# Results for crystals that contain phosphorus: mean nearest-neighbour distance and transverse speed of sound

Below are 13 crystals that contain phosphorus with their mean nearest-neighbour distance and transverse speed of sound. The values come from calculations with r2SCAN, run in the unnamed code. The mean atomic mass comes from the chemical formula, not from the calculations.

```
crystal,structure,mean atomic mass (u),mean nearest-neighbour distance (Å),transverse speed of sound (km/s)
In5Sb2P3,I-4m2,91,2.635,2.330
In4As3P,Pm,89,2.603,2.360
GaIn3As2P2,Amm2,78,2.504,2.623
Al3In3Sb2AsP3,Pmm2,70,2.506,2.788
AlGa2In3As3P3,P31m,69,2.478,2.829
Ga3InAs2P2,Pm,67,2.404,3.035
AlGaIn2P4,Pm,56,2.412,3.216
ScAlInBP4,Cm,40,2.224,3.478
Al2GaInP4,Pm,45,2.384,3.657
Al4As3P,Pm,45,2.417,3.660
Ta2V2Si4As3P,I4mm,69,2.545,3.764
CuAgSi4P6,Cm,39,2.250,3.905
MoP2,C2/m,53,2.391,4.595
```

Of these crystals, MoP2 has the highest transverse speed of sound, at 4.595 km/s. In5Sb2P3 has the lowest transverse speed of sound, at 2.330 km/s. In general, the higher the transverse speed of sound, the lower the mean atomic mass. One exception is Ta2V2Si4As3P against ScAlInBP4. Ta2V2Si4As3P has the higher transverse speed of sound (3.764 km/s against 3.478 km/s), but its mean atomic mass is higher: 69 u against 40 u. Averaged over the 9 crystals that contain indium, the transverse speed of sound is 2.924 km/s. For the others it is 3.981 km/s.